## Table of elastic constant C13 and Young's modulus for a set of crystals that contain silver

For 15 crystals that contain silver, the elastic constant C13 and Young's modulus have been calculated with PBE, using the unnamed code. The results are collected in the table below.

| crystal | C13 (GPa) | Young's modulus (GPa) |
|---|---|---|
| CuAg2Mo2 (I4mm) | 125.60 | 147 |
| NiAg (P4/mmm) | 116.33 | 120 |
| Ag2O (CdI2 type) | 98.43 | 61 |
| InAgO2 (R-3m) | 73.69 | 85 |
| GaInAg2O4 (P-6m2) | 72.90 | 94 |
| ScAlAg2O4 (P-3m1) | 71.55 | 122 |
| LaAg3Si2 (P6/mmm) | 58.40 | 92 |
| La2TlCdAg4 (P4/mmm) | 53.37 | 31 |
| MgAgP (P-62m) | 46.33 | 61 |
| In4Ag (I4/mmm) | 37.89 | 11 |
| AgHF2 (R-3m) | 34.63 | 14 |
| Ag3SI (R3) | 31.53 | 27 |
| AgInTe2 (I-42d) | 31.32 | 36 |
| CaAg (CsCl type) | 23.21 | 43 |
| LiAgS (I4/mmm) | 15.95 | 18 |

The Young's modulus ranges from 11 GPa for In4Ag to 147 GPa for CuAg2Mo2. The table shows a tendency for Young's modulus and elastic constant C13 to increase together, though not without exceptions. This does not hold for CaAg and In4Ag. The Young's modulus is 43 GPa for CaAg and 11 GPa for In4Ag, while the elastic constant C13 is 23.21 GPa and 37.89 GPa, so the elastic constant C13 of CaAg is lower. Although the Young's modulus of NiAg (120 GPa) is close to that of ScAlAg2O4 (122 GPa), their elastic constants C13 differ markedly, at 116.33 GPa and 71.55 GPa.